## Computed shear modulus, elastic constant C13 and lattice parameter a for a set of crystals of space group P31m

Listed below are the shear modulus, elastic constant C13 and lattice parameter a of 7 crystals of space group P31m, each of them calculated at the PET-OMat-S level with UPET 0.3.1.

| crystal | shear modulus (GPa) | C13 (GPa) | a (Å) |
|---|---|---|---|
| Ta2Nb3WC3N3 | 155.84 | 191.7 | 5.2136 |
| Y3Al2InN6 | 45.11 | 97.7 | 6.1890 |
| Al6AsN5 | 91.33 | 77.3 | 5.6816 |
| AlIn5N6 | 63.11 | 75.8 | 6.0662 |
| Ga6AsN5 | 84.51 | 62.4 | 5.8172 |
| In6AsN5 | 45.08 | 61.5 | 6.4166 |
| Mg3Zn3TeSe3S2 | 20.02 | 31.6 | 7.1608 |

As a rough tendency, rather than a strict rule, the elastic constant C13 is higher for those crystals whose shear modulus is higher. An exception can be seen in Ga6AsN5 compared with Y3Al2InN6, since Ga6AsN5 has a higher shear modulus (84.51 GPa as opposed to 45.11 GPa) but a lower elastic constant C13 (62.4 GPa as opposed to 97.7 GPa). The highest elastic constant C13 in the table is found for Ta2Nb3WC3N3, namely 191.7 GPa, and the lowest for Mg3Zn3TeSe3S2, namely 31.6 GPa. Whether all of these crystals can be prepared is not something these calculations reveal, and several of them exist so far only on paper.